Using PBE in VASP, we calculated the lattice parameter c, minimum optical phonon frequency and formation energy of 7 crystals of space group I4mm that contain germanium, and the results are listed below.

\begin{tabular}{lrrr}
\hline
crystal & c (Å) & min. optical phonon at Γ (cm⁻¹) & formation energy (eV/atom) \\
\hline
LaIrGe3 & 10.1856 & 88 & -0.728 \\
CeNi2SiGe & 9.6540 & 73 & -0.735 \\
WSiGe & 8.0833 & 177 & -0.100 \\
LaCo2SiGe & 10.3388 & 137 & -0.660 \\
MoSiGe & 8.0848 & 193 & -0.286 \\
YbNi2SiGe & 9.7247 & 105 & -0.667 \\
WGeO5 & 8.8948 & -178 & -1.728 \\
\hline
\end{tabular}

The highest minimum optical phonon frequency in the table belongs to MoSiGe (193 cm⁻¹). The lowest minimum optical phonon frequency belongs to WGeO5 (-178 cm⁻¹). On the whole, formation energy and minimum optical phonon frequency go together here: where the formation energy is higher, the minimum optical phonon frequency is usually higher too. Exceptions exist. Take WSiGe: its formation energy, -0.100 eV/atom, is higher than that of MoSiGe, -0.286 eV/atom. Yet its minimum optical phonon frequency, 177 cm⁻¹, is lower than that of MoSiGe, 193 cm⁻¹. The table lists phonon frequencies. Those with a minus sign are imaginary, so a structure that has one is not stable in this form.